11 crystals that contain selenium listed. Their density, volume per atom and formation energy were calculated with PBE, run in VASP. Mean atomic mass here is a formula value, not an output of the runs.

```
crystal     structure  density (g/cm³)  volume per atom (Å³)  formation energy (eV/atom)  mean atomic mass (u)
Lu3ZrSe4        Pm-3m            8.775                  22.0                       -1.38                116.50
SnBi2Se3         Immm            7.546                  28.4                       -0.25                128.93
Hg3TeSe2         Imm2            7.497                  32.8                       -0.18                147.89
ZnHgSe2           R3m            6.503                  27.1                       -0.42                105.98
Hf4SeS7           R3m            5.956                  23.6                       -1.54                 84.78
MgCd4Se2S3         Cm            5.637                  21.4                       -0.65                 72.81
GaInAg2Se4        I-4            5.438                  27.3                       -0.44                 89.52
ZnCuSe2        Pmc2_1            5.348                  22.3                       -0.37                 71.72
Mg2ZnCdSe4       P4mm            5.272                  21.3                       -0.81                 67.79
TiCdSeC          Pmm2            5.168                  20.2                       -0.10                 62.81
Ga4CdAs4Se        R3m            5.151                  24.8                       -0.38                 77.00
```

Largest value of density is for Lu3ZrSe4 (8.775 g/cm³). Smallest is for Ga4CdAs4Se (5.151 g/cm³). Most crystals here follow one pattern. The higher the mean atomic mass, the higher the density. A few break it. Compare Hg3TeSe2 and Lu3ZrSe4. Hg3TeSe2 has the higher mean atomic mass, 147.89 u against 116.50 u. But its density is lower, 7.497 g/cm³ against 8.775 g/cm³. Volume per atom: 32.8 Å³ for Hg3TeSe2, 22.0 Å³ for Lu3ZrSe4. Density is mean atomic mass over volume per atom. So Hg3TeSe2 is less dense than Lu3ZrSe4, although its atoms are heavier. Ga4CdAs4Se and ZnCuSe2 are another exception. Ga4CdAs4Se has the higher mean atomic mass (77.00 u against 71.72 u), but its density is lower (5.151 g/cm³ against 5.348 g/cm³). The atoms of Ga4CdAs4Se are heavier than those of ZnCuSe2, yet Ga4CdAs4Se is less dense. They take up more room: 24.8 Å³ per atom against 22.3 Å³. Density is mean atomic mass over volume per atom, so this explains it. The 4 crystals that contain cadmium average 5.307 g/cm³ in density. The others average 6.723 g/cm³.